**Computed mean nearest-neighbour distance and surface energy for films that contain arsenic**

For 11 films that contain arsenic, we calculated the mean nearest-neighbour distance and surface energy with SevenNet-l3i5, using SevenNet. The results are collected in the table below.

\begin{tabular}{lrrrr}
\hline
crystal & crystal structure & film & mean nearest-neighbour distance (Å) & surface energy (J/m²) \\
\hline
GaIn4As4P(11-20) & R3m & 6.3 Å & 2.58 & 0.47 \\
Ga4As3P(11-20) & R3m & 8.0 Å & 2.41 & 0.58 \\
AlB2AsP2(11-20) & P3m1 & 6.7 Å & 2.05 & 1.01 \\
CdSnAs2(110) & I-42d & 8.6 Å & 2.63 & 0.40 \\
In3As2P(11-20) & P3m1 & 4.2 Å & 2.60 & 0.40 \\
TaNbAsP(010) & Pc & 14.5 Å & 2.52 & 1.52 \\
Cr2AlAs(100) & P2\_1 & 9.3 Å & 2.38 & 1.42 \\
Ga4SbAs3(010) & Cm & 8.2 Å & 2.47 & 0.45 \\
Ga2In3As5(100) & Imm2 & 6.3 Å & 2.55 & 0.47 \\
In3SbAsP(11-20) & P3m1 & 4.4 Å & 2.64 & 0.33 \\
PbAs2O6(11-20) & P-31m & 10.0 Å & 1.89 & 0.57 \\
\hline
\end{tabular}

Of all entries, In3SbAsP(11-20) shows the largest mean nearest-neighbour distance and PbAs2O6(11-20) the smallest, at 2.64 Å and 1.89 Å respectively. Crystals with a higher surface energy tend to have a smaller mean nearest-neighbour distance, although the trend is not strict. An example that departs from the trend is TaNbAsP(010). Its surface energy of 1.52 J/m² lies above the 0.57 J/m² of PbAs2O6(11-20), yet its mean nearest-neighbour distance is larger: 2.52 Å against 1.89 Å. For Ga4As3P(11-20) and PbAs2O6(11-20), the surface energy is nearly the same, 0.58 J/m² and 0.57 J/m², whereas the mean nearest-neighbour distance differs clearly, 2.41 Å compared with 1.89 Å.